Calculated band gap and mean nearest-neighbour distance of crystals that contain oxygen

For 12 crystals that contain oxygen, we worked out the band gap and mean nearest-neighbour distance. The method was AM05, and the program was VASP 6.6.1. The table shows the values.

| crystal | band gap (eV) | mean nearest-neighbour distance (Å) |
|---|---|---|
| PdRuO2 (R-3m) | 0.00 | 2.013 |
| HfV3O8 (P-4m2) | 0.00 | 1.908 |
| NbPbO3 (cubic perovskite) | 0.00 | 2.198 |
| TiTaPb2O6 (P4/mmm) | 0.00 | 2.130 |
| Ba2NbSnO6 (P4/mmm) | 0.00 | 2.225 |
| Y2Te2O (P-6m2) | 0.42 | 2.704 |
| WO3 (P4/nmm) | 0.44 | 1.832 |
| Cu2O (Pn-3m) | 0.55 | 1.835 |
| Rb2PbO3 (Cmcm) | 1.34 | 2.331 |
| Sr2ZrTiO6 (P4mm) | 1.94 | 2.099 |
| Ba2ZrO4 (I4/mmm) | 2.99 | 2.243 |
| HfO2 (Pca2_1) | 4.36 | 2.053 |

The band gap does not tell us much about the mean nearest-neighbour distance in this table. There is no clear pattern.